Crystals of space group C2/c: computed net spin moment per atom and band gap on the k-point mesh

Calculations with r2SCAN in VASP 6.6.1 were carried out for 10 crystals of space group C2/c, and the resulting net spin moment per atom and band gap on the k-point mesh are collected in the table. Prior to these calculations, the geometries were relaxed using another method, PBE+U. Gaps under 0.1 eV are given as zero. No calculation is needed for the mean atomic mass, which is fixed by the formula of each crystal.

| crystal | mean atomic mass (u) | net moment per atom (μB) | gap on the k-point mesh (eV) |
|---|---|---|---|
| Ba3VRhO6 | 60 | 0.18 | 0.96 |
| YMnWO6 | 47 | 0.44 | 1.07 |
| NaCrSn2O6 | 41 | 0.30 | 1.84 |
| CrNiBi2O6 | 62 | 0.40 | 0.00 |
| Co2TeS2O8 | 34 | 0.00 | 1.94 |
| Ba3CoIrO6 | 69 | 0.36 | 0.32 |
| Cr2CuF7 | 30 | 0.00 | 0.71 |
| VHgF5 | 50 | 0.00 | 0.72 |
| Rb3MnGe2O7 | 44 | 0.31 | 1.17 |
| LiMnF5 | 22 | 0.43 | 1.42 |

No consistent tendency linking mean atomic mass to net spin moment per atom can be made out from these data. The 3 crystals that contain manganese have a mean net spin moment per atom of 0.39 μB. For the remaining crystals it is 0.18 μB.